This table contains calculated mean nearest-neighbour distance, minimum direct gap and surface energy for 8 films that contain nitrogen. Method: PBE. Code: VASP.

| crystal | crystal structure | film | mean nearest-neighbour distance (Å) | minimum direct gap (eV) | surface energy (J/m²) |
|---|---|---|---|---|---|
| AlN(110) | zinc blende | 7.8 Å | 1.851 | 2.7 | 2.24 |
| YAlGaN3(100) | P2_1 | 15.3 Å | 1.951 | 2.0 | 1.56 |
| Sc3AlIn2N6(100) | C2/m | 6.8 Å | 2.158 | 1.7 | 0.74 |
| Al2Ga2PN3(11-20) | P3m1 | 5.0 Å | 1.928 | 1.5 | 1.05 |
| Ca3BN3(110) | P4/mmm | 7.6 Å | 1.892 | 0.9 | 0.58 |
| Sc5InN6(010) | Cmmm | 6.8 Å | 2.216 | 0.8 | 1.16 |
| Y2ScInN4(010) | Cm | 8.4 Å | 2.200 | 0.8 | 2.01 |
| In2PN(11-20) | P3m1 | 9.7 Å | 2.248 | 0.4 | 0.35 |

Extremes of minimum direct gap: maximum 2.7 eV (AlN(110)), minimum 0.4 eV (In2PN(11-20)). A larger minimum direct gap mostly goes with a smaller mean nearest-neighbour distance in these crystals.

A deviation: YAlGaN3(100) has minimum direct gap 2.0 eV and mean nearest-neighbour distance 1.951 Å, while Ca3BN3(110) has minimum direct gap 0.9 eV and mean nearest-neighbour distance 1.892 Å. Although the minimum direct gap of YAlGaN3(100) is larger, its mean nearest-neighbour distance is larger. Averaged over the 4 crystals that contain aluminium, the minimum direct gap is 2.0 eV. The average over the others is 0.7 eV.